**Computed change in volume per atom and substitution energy for point defects in crystals that contain tellurium**

We calculated the change in volume per atom and substitution energy of 20 point defects in crystals that contain tellurium with r2SCAN+D3(BJ), using VASP, and collected the results in the table.

| crystal | crystal structure | defect | change in volume (%) | substitution energy (eV) |
|---|---|---|---|---|
| ZrHfTe2Se2 | P-3m1 | In-doped, cell of 24 atoms | 1.6 | 2.768 |
| Sb2Te2Se | P-1 | Br-doped, cell of 30 atoms | 1.4 | 0.030 |
| TiTe2 | CdI2 type | Al-doped, cell of 27 atoms | 0.9 | 1.752 |
| MoTeSe | Pm | Cl-doped, cell of 24 atoms | 0.5 | −0.658 |
| CrSiTe3 | R-3 | Ge-doped, cell of 30 atoms | 0.2 | 0.134 |
| InSiTe3 | P-31m | Sn-doped, cell of 30 atoms | 0.2 | 0.651 |
| W2Te2SeS | P3m1 | As-doped, cell of 24 atoms | 0.0 | 1.574 |
| Mo2TeSeS2 | P3m1 | I-doped, cell of 24 atoms | −0.1 | 1.022 |
| Pt3TeSe5 | P3m1 | Ga-doped, cell of 36 atoms | −0.4 | −0.454 |
| PtTeSe | P3m1 | Rh-doped, cell of 27 atoms | −0.4 | −0.336 |
| Mo4TeSe5S2 | P3m1 | P-doped, cell of 36 atoms | −0.5 | 1.589 |
| TiPtTe2Se2 | Pm | S-doped, cell of 24 atoms | −0.7 | −0.312 |
| MoTeS | P6_3mc | N-doped, cell of 24 atoms | −1.0 | 1.885 |
| W2Mo2TeS7 | P3m1 | N-doped, cell of 36 atoms | −1.1 | 1.963 |
| VMoTe3Se | P3m1 | Br-doped, cell of 24 atoms | −1.1 | 0.009 |
| Sb2Te3 | R-3m | Be-doped, cell of 35 atoms | −1.2 | 0.385 |
| Mo2TeSe2S | P3m1 | P-doped, cell of 36 atoms | −1.4 | 0.158 |
| HfTaTe4 | P-3m1 | Ti-doped, cell of 24 atoms | −1.4 | 0.383 |
| Bi2Te3 | R-3m | Sb-doped, cell of 35 atoms | −1.5 | 1.067 |
| TiSnTe2S2 | P3m1 | Ga-doped, cell of 24 atoms | −2.2 | −0.505 |

Compare the change in volume per atom and substitution energy columns: no clear pattern links them.